### Table of volume per atom and formation energy for crystals of space group P2_1/c

Below you find the volume per atom and formation energy for 12 crystals of space group P2_1/c. The numbers are calculated values. We used SevenNet-l3i5 in SevenNet 0.13.0. The mean atomic mass is not a calculated result. It follows from the formula.

| crystal | volume per atom (Å³) | mean atomic mass (u) | formation energy (eV/atom) |
|---|---|---|---|
| CoAgBi4 | 25.849 | 167 | 0.10 |
| CoAgSb4 | 23.239 | 109 | −0.06 |
| CoAgAs4 | 18.347 | 78 | −0.08 |
| CoAgP4 | 15.664 | 48 | −0.15 |
| NiPtAs4 | 17.430 | 92 | −0.40 |
| Na2ZnSe2 | 24.934 | 54 | −0.94 |
| GeSe2O6 | 14.034 | 36 | −1.01 |
| BaSnO2 | 20.606 | 72 | −2.00 |
| RbCOF3 | 16.702 | 28 | −2.05 |
| SiGeO4 | 8.797 | 27 | −2.09 |
| ZrSiO4 | 10.355 | 31 | −2.82 |
| YTaO4 | 13.456 | 56 | −3.19 |

The volume per atom spans a range from 8.797 Å³ for SiGeO4 to 25.849 Å³ for CoAgBi4. Compare the formation energy with the volume per atom. On the whole, a higher formation energy comes with a larger volume per atom. Compare CoAgP4 with BaSnO2. The formation energy is −0.15 eV/atom for CoAgP4 and −2.00 eV/atom for BaSnO2. By the tendency, you would expect the opposite of what we find: the volume per atom of CoAgP4 is smaller, 15.664 Å³ against 20.606 Å³. Among the crystals that contain oxygen, 6 in all, the mean volume per atom is 13.992 Å³. Among the others it is 20.910 Å³. Here is a pair with almost the same formation energy: RbCOF3 at −2.05 eV/atom, SiGeO4 at −2.09 eV/atom. The volume per atom tells them apart. It is 16.702 Å³ for RbCOF3 and 8.797 Å³ for SiGeO4.